The table below lists the elastic constants C33 of 19 crystals that contain selenium, as calculated with PET-OMAD-S+D3(BJ) in UPET. The mean atomic mass in the table is not a result of the calculations but follows from the formula.

| crystal | structure | mean atomic mass (u) | C33 (GPa) |
|---|---|---|---|
| Al3GaTe2SeS | P3m1 | 65 | 40 |
| Al2SeS | P6_3mc | 41 | 46 |
| Al2Ga2Te2SeS | P3m1 | 70 | 56 |
| LiInCd2Se4 | I-42m | 83 | 57 |
| Mg3Te2Se | P3m1 | 68 | 58 |
| Bi2TeSe | P3m1 | 156 | 61 |
| Mg3TeSe2 | P6_3mc | 60 | 62 |
| BiSbTeSe2 | R3m | 123 | 63 |
| BiSb3Se6 | R3m | 105 | 65 |
| Cd6SeS5 | P-4m2 | 76 | 74 |
| Mg6TeSe3S2 | P3m1 | 48 | 74 |
| InCd2CuSe4 | I-42m | 90 | 75 |
| CdSe | wurtzite | 96 | 87 |
| Mo2TeSe2S | R3m | 85 | 88 |
| WMoSe2S2 | P-6m2 | 84 | 103 |
| ZnCdSe2 | P3m1 | 84 | 107 |
| Zn2Cd4Se3S3 | P3m1 | 76 | 113 |
| Zn4SeS3 | P3m1 | 55 | 142 |
| GaBiSeO6 | P312 | 50 | 199 |

The lowest elastic constant C33 is obtained for Al3GaTe2SeS, with 40 GPa, and the highest for GaBiSeO6, with 199 GPa. The values of the mean atomic mass and of the elastic constant C33 show no evident relation to each other in this table. Taken together, the 3 crystals that contain zinc give a mean elastic constant C33 of 121 GPa, the remaining ones a mean of 76 GPa.